**Table of minimum direct gaps for crystals of space group R3m**

The following 7 crystals of space group R3m are shown with minimum direct gaps. The calculations used optB88-vdW and were run in SIESTA 5.4.2. The geometries come from an earlier relaxation with r2SCAN. The mean atomic mass is fixed by the formula. It is not an output of the calculations.

| crystal | mean atomic mass (u) | minimum direct gap (eV) |
|---|---|---|
| InBN2 | 38.41 | 1.046 |
| GaAlAs2 | 61.64 | 1.003 |
| Ca2AuN | 72.78 | 0.869 |
| InGaZnO4 | 44.85 | 1.317 |
| GaAlP2 | 39.66 | 1.978 |
| Mg3Pb5SeS7 | 88.27 | 0.921 |
| GaAlSb2 | 85.06 | 0.375 |

GaAlP2 has the largest minimum direct gap in the table, 1.978 eV. GaAlSb2 has the smallest minimum direct gap, 0.375 eV. Where the minimum direct gap is larger, the mean atomic mass is mostly lower. This does not hold for InGaZnO4 and InBN2. InGaZnO4 has the larger minimum direct gap of the two, 1.317 eV against 1.046 eV. Its mean atomic mass of 44.85 u is higher than the 38.41 u of InBN2. The series GaAlP2 1.978 eV, GaAlAs2 1.003 eV, GaAlSb2 0.375 eV changes one element down a group. The minimum direct gap decreases with every step.